The following table gives calculated density of states near the Fermi level and Fermi velocity for 15 crystals that contain copper. The calculations used LDA as implemented in Elk. All structures had been relaxed with PBEsol prior to the calculations reported here. Unlike the other columns, the mean atomic mass derives from the formula rather than from the calculations.

```
crystal   structure  DOS within 0.2 eV of the Fermi level (states/eV per atom)  mean Fermi velocity (×10⁵ m/s)  mean atomic mass (u)
CuO        P4_2/mmc                                                      0.549                            3.03                  39.8
TiInCu2     Heusler                                                      0.485                            4.41                  72.4
TiAl2Cu      P4/mmm                                                      0.455                            4.56                  41.3
CuPt3          Cmmm                                                      0.816                            5.12                 162.2
CuIr2W       P4/mmm                                                      0.787                            5.31                 158.0
ZrZnCu2     Heusler                                                      0.328                            5.59                  70.9
Al2CuRu      P4/mmm                                                      0.299                            6.68                  54.6
Ga2CuIr     Heusler                                                      0.406                            7.70                  98.8
NiCuAgSn      F-43m                                                      0.393                            8.39                  87.2
Cu2Pt     CdI2 type                                                      0.347                            8.47                 107.4
Al2NiCu      P4/mmm                                                      0.225                            9.48                  44.1
Li2CuSn       F-43m                                                      0.256                           10.01                  49.0
AlGaCu         Pmmm                                                      0.333                           10.32                  53.4
CuAuSn2       P-3m1                                                      0.324                           11.29                 124.5
AlCu3         Fm-3m                                                      0.267                           11.79                  54.4
```

Where the density of states near the Fermi level is higher, the Fermi velocity is usually lower. NiCuAgSn has a higher density of states near the Fermi level than ZrZnCu2 (0.393 states/eV per atom against 0.328 states/eV per atom), yet its Fermi velocity is higher, at 8.39 ×10⁵ m/s against 5.59 ×10⁵ m/s. Cu2Pt is a further exception when compared with Al2CuRu. Its density of states near the Fermi level is higher, 0.347 states/eV per atom versus 0.299 states/eV per atom, but its Fermi velocity is higher, 8.47 ×10⁵ m/s versus 6.68 ×10⁵ m/s. ZrZnCu2 and CuAuSn2 have nearly the same density of states near the Fermi level (0.328 states/eV per atom and 0.324 states/eV per atom) but clearly different values of the Fermi velocity, at 5.59 ×10⁵ m/s and 11.29 ×10⁵ m/s. Among the crystals listed, CuPt3 has the highest density of states near the Fermi level, at 0.816 states/eV per atom, and Al2NiCu the lowest density of states near the Fermi level, at 0.225 states/eV per atom.